### Lattice parameter c, mean nearest-neighbour distance and lattice parameter b across crystals of space group Pmmn that contain nitrogen

The table lists lattice parameter c, mean nearest-neighbour distance and lattice parameter b for 6 crystals of space group Pmmn that contain nitrogen. We compute every value with LDA, running SIESTA.

\begin{tabular}{lrrr}
\hline
crystal & c (Å) & mean nearest-neighbour distance (Å) & b (Å) \\
\hline
ZrTiN2 & 6.1817 & 2.138 & 4.396 \\
ZrSiN2 & 6.3527 & 1.957 & 4.411 \\
ZrHfN2 & 6.3792 & 2.228 & 4.508 \\
Zr2CN & 6.5086 & 2.283 & 4.590 \\
ZrBrN & 8.3815 & 2.324 & 4.082 \\
ZrIN & 9.1546 & 2.394 & 4.071 \\
\hline
\end{tabular}

Lattice parameter c and mean nearest-neighbour distance tend to move together here: a larger lattice parameter c usually comes with a larger mean nearest-neighbour distance. Take ZrSiN2 and ZrTiN2. The lattice parameter c of ZrSiN2 is larger, 6.3527 Å against 6.1817 Å, but its mean nearest-neighbour distance, 1.957 Å, is smaller than that of ZrTiN2, 2.138 Å.